# Longitudinal speed of sound and bulk modulus for crystals that contain niobium

Calculations with SevenNet-0+D3(BJ) in SevenNet gave the longitudinal speed of sound and bulk modulus shown here. The table contains 14 crystals that contain niobium.

| crystal | longitudinal speed of sound (km/s) | bulk modulus (GPa) |
|---|---|---|
| Nb4Cu2O11 (C2/m) | 4.5 | 75.68 |
| Lu4NbGaO10 (Cc) | 4.3 | 89.02 |
| MgNb2O6 (P2/c) | 5.6 | 90.69 |
| TaNb5O15 (P1) | 5.5 | 103.06 |
| NbBiO4 (P2/c) | 4.8 | 110.44 |
| NaNbO3 (R3c) | 6.2 | 111.18 |
| Ba2LaNbO6 (C2/m) | 5.3 | 120.06 |
| NbTlO4 (P2/c) | 4.8 | 131.61 |
| MgNb2O6 (P2_1/c) | 6.6 | 133.46 |
| YNbO4 (P2/c) | 6.4 | 144.93 |
| Ba2NbAlO6 (Fm-3m) | 6.6 | 157.48 |
| TaNbGa2O8 (Cm) | 6.5 | 170.14 |
| HfNbO4 (C2/m) | 5.9 | 174.68 |
| TaNbN2 (Imm2) | 6.9 | 340.18 |

TaNbN2 has the highest bulk modulus, with 340.18 GPa. Nb4Cu2O11 has the lowest, with 75.68 GPa. Crystals with a higher bulk modulus mostly have a higher longitudinal speed of sound as well. This is a tendency, and exceptions occur. Against the trend, the longitudinal speed of sound of HfNbO4 is lower than that of MgNb2O6 (P2_1/c), at 5.9 km/s against 6.6 km/s. This holds although the bulk modulus of HfNbO4 is higher, at 174.68 GPa against 133.46 GPa. Likewise, NbTlO4 runs against the tendency when compared with MgNb2O6 (P2/c). Its bulk modulus of 131.61 GPa is higher than the 90.69 GPa of MgNb2O6 (P2/c). Its longitudinal speed of sound of 4.8 km/s is lower than the 5.6 km/s of MgNb2O6 (P2/c). The bulk modulus is almost equal for NbBiO4 (110.44 GPa) and NaNbO3 (111.18 GPa). The longitudinal speed of sound is 4.8 km/s for NbBiO4 and 6.2 km/s for NaNbO3. The mean bulk modulus is 204.46 GPa for the 3 crystals that contain tantalum. It is 121.75 GPa for the remaining crystals.